Exercise: volume per atom and elastic constant C12 for a set of crystals that contain nitrogen

Consider the following 16 crystals that contain nitrogen. Their volume per atom and elastic constant C12 were calculated using UPET at the PET-MAD-S 1.6 level, and the results are given in the table. The mean atomic mass is not a result of the calculations. It follows directly from the chemical formula.

```
crystal            volume per atom (Å³)  mean atomic mass (u)  C12 (GPa)
Cd2NF (P-3m1)                     14.51                  64.5       70.1
NaAsNF (R3m)                      12.85                  32.7       81.0
ScAlGa2N4 (P-42m)                 11.88                  33.4      147.6
ZrSiN2 (P4/mmm)                   11.26                  36.8      137.2
Ta5NbN6 (P-62m)                   11.44                  90.1      203.3
MoN (WC type)                     10.10                  55.0      173.6
GaIn4As3N2 (R3m)                  21.71                  78.2       49.9
TiSiN2 (R-3m)                      8.57                  26.0      173.8
Ti4MoC2N3 (R3m)                    9.87                  35.3      156.9
Na2VNO6 (R32)                     13.43                  20.7       27.2
Nb4CN2 (I4/mmm)                   12.27                  58.8      106.4
Ga3AsPN (P3m1)                    17.95                  54.8       62.9
ScGaAsN (P3m1)                    18.17                  50.9       79.4
Sc4AlGa3N8 (P-4)                  12.72                  33.0      139.4
VN (wurtzite)                     10.66                  32.5      189.7
TiSi5N8 (I-4)                     10.06                  21.5      225.5
```

The highest elastic constant C12 in the table belongs to TiSi5N8, at 225.5 GPa, and the lowest to Na2VNO6, at 27.2 GPa. As a general tendency, where the elastic constant C12 is higher, the volume per atom is smaller. Compare Ta5NbN6 with Ti4MoC2N3: Ta5NbN6 has the higher elastic constant C12, 203.3 GPa as against 156.9 GPa, and yet its volume per atom (11.44 Å³) is larger than that of Ti4MoC2N3 (9.87 Å³). Of the crystals listed, 4 contain arsenic. Their mean elastic constant C12 is 68.3 GPa, against 145.9 GPa for the others.